The shear modulus, mean nearest-neighbour distance and minimum optical phonon frequency of crystals of space group C2/m from calculation

For 8 crystals of space group C2/m, the shear modulus, mean nearest-neighbour distance and minimum optical phonon frequency listed in the table are results of calculations carried out with SevenNet at the SevenNet-l3i5 level.

```
crystal     shear modulus (GPa)  mean nearest-neighbour distance (Å)  min. optical phonon at Γ (cm⁻¹)
CoPd2Rh                   66.61                                2.683                            95.58
TiTa2CrW2                 57.42                                2.709                            92.19
TaW3Si6Ge2                90.93                                2.649                            77.97
Sr2TaSnO6                 51.09                                2.136                            63.88
HfGa6W                    20.36                                2.700                            51.25
La2YAu3O6                 19.84                                2.120                            46.28
TaSbO5                    75.84                                1.948                            25.72
HfTa3O8                   68.02                                2.044                          −133.44
```

The data suggest that the minimum optical phonon frequency is generally higher in crystals whose mean nearest-neighbour distance is larger. A counterexample is provided by HfGa6W, whose mean nearest-neighbour distance is larger than that of TaW3Si6Ge2 (2.700 Å against 2.649 Å) while its minimum optical phonon frequency is lower (51.25 cm⁻¹ against 77.97 cm⁻¹). The highest minimum optical phonon frequency in the set belongs to CoPd2Rh (95.58 cm⁻¹), and the lowest to HfTa3O8 (−133.44 cm⁻¹). For the 4 crystals that contain oxygen, the mean minimum optical phonon frequency comes to 0.61 cm⁻¹, and for the remaining crystals to 79.25 cm⁻¹.

It is worth keeping in mind when reading the phonon table that a negative frequency represents an imaginary one, and that such a mode means the structure cannot be stable in this arrangement.